# Table of mean nearest-neighbour distance and density of states near the Fermi level for films with (10-10) faces

We calculated the mean nearest-neighbour distance and density of states near the Fermi level of 13 films with (10-10) faces with r2SCAN in the unnamed code, and the table summarizes the results.

| crystal | crystal structure | film | mean nearest-neighbour distance (Å) | DOS within 0.2 eV of the Fermi level (states/eV per atom) |
|---|---|---|---|---|
| Ru(10-10) | hcp | 7.0 Å | 2.61 | 1.3 |
| Zr6ZnSb2(10-10) | P-62m | 13.2 Å | 2.84 | 0.9 |
| YGaPt2(10-10) | P6_3/mmc | 11.3 Å | 2.64 | 0.5 |
| ZrO(10-10) | P-62m | 12.1 Å | 2.18 | 0.5 |
| Ta2NbO6(10-10) | P-3m1 | 6.3 Å | 1.95 | 0.4 |
| ZrHfSn(10-10) | P-62m | 13.3 Å | 2.91 | 0.8 |
| Ni2Cu7(10-10) | P-31m | 3.7 Å | 2.39 | 0.4 |
| FeRu4(10-10) | – | 12 Å, Fe at the surface | 2.60 | 0.9 |
| NbC(10-10) | NiAs type | 10.8 Å | 2.19 | 0.4 |
| NbSiC2(10-10) | P6_3mc | 8.2 Å | 1.91 | 0.2 |
| Ti3CN2(10-10) | P-3m1 | 7.9 Å | 1.98 | 0.4 |
| CuSn(10-10) | NiAs type | 3.6 Å | 2.54 | 0.5 |
| Ta2C(10-10) | CdI2 type | 10.7 Å | 2.15 | 0.6 |

ZrHfSn(10-10) has the largest mean nearest-neighbour distance in the table (2.91 Å), and NbSiC2(10-10) the smallest (1.91 Å). The mean nearest-neighbour distance and the density of states near the Fermi level tend to go together in this table: a larger mean nearest-neighbour distance usually comes with a higher density of states near the Fermi level. ZrHfSn(10-10) and Ru(10-10) go against this trend. ZrHfSn(10-10) has the larger mean nearest-neighbour distance of the two (2.91 Å against 2.61 Å), yet its density of states near the Fermi level (0.8 states/eV per atom) is lower than that of Ru(10-10) (1.3 states/eV per atom).